Values of surface energy and electron affinity were calculated for 12 films that contain hafnium using PBE in VASP and are tabulated here.

```
crystal         crystal structure    film  surface energy (J/m²)  electron affinity (eV)
ZrHfTi2O8(100)               Imm2  10.1 Å                   0.80                     5.4
ZrHfO4(010)                    Pc   5.3 Å                   1.04                     3.3
HfC(110)              zinc blende  10.7 Å                   1.96                     3.0
HfTiS4(010)                    Pc  18.6 Å                   0.76                     5.3
Sr2HfTiO6(100)               I4/m  11.3 Å                   1.01                     3.1
MgHf2O5(001)                 Cmcm  15.7 Å                   1.61                     1.8
HfTiO4(100)                  C2/m  18.3 Å                   1.46                     3.5
HfWO4(100)                 Pmn2_1   4.6 Å                   1.64                     2.7
HfSnO4(001)                P2_1/c  10.8 Å                   1.32                     4.4
HfCdO3(001)                  C2/m  14.1 Å                   0.82                     3.6
HfGeO4(10-10)              P6_3mc   5.2 Å                   1.13                     4.7
HfO2(100)                P4_2/mnm  12.1 Å                   1.23                     3.7
```

Across the table, HfC(110) is at the top end of the surface energy range with 1.96 J/m², and HfTiS4(010) is at the bottom end with 0.76 J/m². Crystals with a larger electron affinity tend to have a lower surface energy, though not without exception.

One exception is HfSnO4(001) compared with Sr2HfTiO6(100). Its electron affinity of 4.4 eV exceeds the 3.1 eV of Sr2HfTiO6(100), while its surface energy of 1.32 J/m² is higher than the 1.01 J/m² of Sr2HfTiO6(100). Crystals that contain titanium, 4 in total, average 1.01 J/m² in surface energy, compared with 1.34 J/m² for the remaining ones.